## Notes on crystals of space group P3m1 that contain sulfur: effective electron mass and band gap

Below you find the effective electron mass and band gap for 8 crystals of space group P3m1 that contain sulfur. The numbers are calculated values. We used optB88-vdW in CP2K. The geometry of each crystal was relaxed earlier, using PBE+D3(BJ).

\begin{tabular}{lrr}
\hline
crystal & electron mass (mₑ) & band gap (eV) \\
\hline
Mo4SeS7 & 0.664 & 0.592 \\
Mo4Se7S & 0.612 & 0.577 \\
Hf3SeS5 & 0.578 & 0.517 \\
PtSnS4 & 0.546 & 0.364 \\
Al4SeS3 & 0.511 & 1.357 \\
Hf2Se3S & 0.474 & 0.386 \\
Sn3SeS5 & 0.368 & 0.738 \\
In4SeS3 & 0.109 & 0.554 \\
\hline
\end{tabular}

The largest effective electron mass belongs to Mo4SeS7 (0.664 mₑ). The smallest effective electron mass belongs to In4SeS3 (0.109 mₑ). In this table, the band gap and the effective electron mass show no clear relation.